Computed density and volume per atom across crystals of two elements

The table lists the density and volume per atom of 10 crystals of two elements, calculated with PBEsol in VASP 6.6.1. The column for mean atomic mass is derived from the formula alone.

<table>
<tr><th>crystal</th><th>structure</th><th>density (g/cm³)</th><th>volume per atom (Å³)</th><th>mean atomic mass (u)</th></tr>
<tr><td>CaBe</td><td>P4/mmm</td><td>1.932</td><td>21.09</td><td>24.5</td></tr>
<tr><td>InSb</td><td>P4/mmm</td><td>6.990</td><td>28.10</td><td>118.3</td></tr>
<tr><td>NiSn3</td><td>Cu3Au type</td><td>8.036</td><td>21.43</td><td>103.7</td></tr>
<tr><td>ZrB</td><td>zinc blende</td><td>4.701</td><td>18.02</td><td>51.0</td></tr>
<tr><td>Zr2Al3</td><td>Fdd2</td><td>4.777</td><td>18.31</td><td>52.7</td></tr>
<tr><td>SiGe3</td><td>R-3m</td><td>4.637</td><td>22.02</td><td>61.5</td></tr>
<tr><td>MoSi2</td><td>Fddd</td><td>6.355</td><td>13.25</td><td>50.7</td></tr>
<tr><td>MnNi3</td><td>Cu3Au type</td><td>8.905</td><td>10.77</td><td>57.8</td></tr>
<tr><td>PbTe</td><td>NiAs type</td><td>8.195</td><td>33.92</td><td>167.4</td></tr>
<tr><td>CsK3</td><td>Cu3Au type</td><td>1.297</td><td>80.10</td><td>62.6</td></tr>
</table>

The largest volume per atom in the table belongs to CsK3 (80.10 Å³), the smallest to MnNi3 (10.77 Å³). In this table, mean atomic mass and volume per atom tend to rise together. Against this tendency, MnNi3 combines a higher mean atomic mass than CaBe (57.8 u against 24.5 u) with a volume per atom that is smaller (10.77 Å³ against 21.09 Å³). Almost the same mean atomic mass (61.5 u for SiGe3, 62.6 u for CsK3) goes with a clearly different volume per atom (22.02 Å³ against 80.10 Å³).